**A table of Young's modulus and Poisson's ratio for crystals of space group Cm that contain selenium**

The Young's modulus and Poisson's ratio in this table came from PET-OMat-S calculations run in UPET 0.3.1, one for each of the 13 crystals of space group Cm that contain selenium.

```
crystal        Young's modulus (GPa)  Poisson's ratio
Ag4TeSeS4                       47.0             0.37
MgZnCd6Se5S3                    45.9             0.34
GaCuHg2Se3S                     53.0             0.33
ZnCd3Te2Se2                     42.6             0.32
Mg3Zn3Se5S                      54.8             0.32
In8CdHgSb8Se2                   43.2             0.31
CaMnSeS                         74.5             0.30
Ge2PbTe2Se                      38.6             0.29
Pb4Se5S3                        36.4             0.29
Ir3TeSe5                       115.6             0.29
Sn2Bi2Se5                       40.8             0.28
Sc2Sn2Se5                       55.6             0.27
Ge2SnTe2Se                      40.2             0.27
```

Here Young's modulus did not follow Poisson's ratio in either direction in any clear way. When we split the table, the 3 crystals that contain tin averaged a Poisson's ratio of 0.27 and the rest one of 0.32.